The table lists the maximum zone-centre phonon frequency without LO shift, lattice parameter a and band gap of 8 crystals with the zinc-blende structure, calculated with revPBE in GPAW 26.7.0.

```
crystal,"max. phonon at Γ, no LO shift (cm⁻¹)",a (Å),band gap (eV)
GaP,346.61,5.58,1.411
GaN,546.88,4.62,1.357
AlSb,301.26,6.26,1.244
BSb,577.62,5.29,0.789
GaBi,166.93,6.50,0.000
GePb,164.47,6.48,0.000
InSb,162.24,6.67,0.000
GaSb,207.62,6.26,0.000
```

The values BSb 0.789 eV, AlSb 1.244 eV, GaSb 0.000 eV, InSb 0.000 eV show that the band gap is not monotonic down the group. Crystals with larger lattice parameters a mostly have smaller band gaps. Compare GaP and GaN. With 5.58 Å, the lattice parameter a of GaP is larger than the 4.62 Å of GaN, yet its band gap, 1.411 eV, is larger than 1.357 eV.